For 9 films that contain oxygen, the table gives the minimum direct gap, ionisation energy and electron affinity calculated with LDA in SIESTA 5.4.2. Structures used here come from an earlier relaxation with r2SCAN.

```
crystal            crystal structure    film  minimum direct gap (eV)  ionisation energy (eV)  electron affinity (eV)
In2O3(001)                      C2/m  19.8 Å                      0.7                   6.743                     6.1
Na3BiO4(100)                   I-42m  10.5 Å                      0.8                   5.822                     5.0
MgZn2Cd3O6(10-10)               P31m   5.1 Å                      1.4                   5.947                     4.6
TiO2(001)                     rutile   7.4 Å                      1.5                   5.696                     4.2
GeO2(101)                     rutile   7.3 Å                      1.8                   7.393                     5.6
YAuO2(10-10)                P6_3/mmc   6.1 Å                      2.9                   5.785                     2.9
Sr2HfSnO6(100)                  I4/m   5.7 Å                      3.1                   5.381                     2.4
ZrTiO4(110)                     C2/m  11.0 Å                      3.2                   7.273                     4.1
YAlO3(11-20)                    R-3c   5.3 Å                      4.1                   6.531                     2.5
```

In most cases, the crystals whose minimum direct gap is larger have a smaller electron affinity. Not every pair follows this. For GeO2(101), the minimum direct gap is larger than for MgZn2Cd3O6(10-10) (1.8 eV against 1.4 eV), but the electron affinity is larger (5.6 eV against 4.6 eV). Minimum direct gap ranges from 0.7 eV for In2O3(001) to 4.1 eV for YAlO3(11-20).